### Calculated electron affinity, surface energy and mean nearest-neighbour distance for films that contain indium

Here are 18 films that contain indium together with their electron affinity, surface energy and mean nearest-neighbour distance. These values are calculated, not measured: the method is PBE, and the program is VASP.

```
crystal	crystal structure	film	electron affinity (eV)	surface energy (J/m²)	mean nearest-neighbour distance (Å)
ScGaIn2O6(11-20)	P-6m2	6.9 Å	4.18	1.04	1.999
Sc5InN6(010)	C2/m	9.7 Å	2.90	2.54	2.128
ScInCdO4(11-20)	R3m	3.5 Å	4.12	0.76	2.067
In3AsP2(100)	I-4m2	8.5 Å	4.07	0.52	2.575
Al2In3Sb3As2(100)	Imm2	4.4 Å	3.89	0.36	2.624
AlGaInP3(010)	Imm2	8.0 Å	4.09	0.70	2.395
InAlSb2(11-20)	R3m	9.1 Å	3.88	0.41	2.733
Al2Ga2InSb5(11-20)	R3m	6.7 Å	4.57	0.46	2.707
In2SeS(100)	Pmn2_1	6.1 Å	4.59	0.49	2.508
Ga2In3As2P3(100)	Imm2	4.1 Å	3.92	0.43	2.450
LaInO3(001)	Pnma	5.8 Å	2.58	0.90	2.145
In3SbAsP(100)	Imm2	11.1 Å	4.22	0.42	2.657
ScInO3(10-10)	P6_3/mmc	9.0 Å	4.20	1.02	2.080
In2S3(10-11)	R-3c	8.2 Å	5.29	0.06	2.571
GaInSbAs(010)	Pmm2	15.4 Å	4.33	0.39	2.642
AlIn2Sb3(100)	I-4m2	9.2 Å	3.86	0.40	2.779
AlInBiSb(11-20)	R3m	4.6 Å	3.73	0.30	2.735
InSb(110)	zinc blende	7.0 Å	4.27	0.38	2.869
```

The electron affinity and the surface energy do not seem to follow each other here in any clear way. If we sort by electron affinity, In2S3(10-11) comes out on top with 5.29 eV and LaInO3(001) ends up last with 2.58 eV.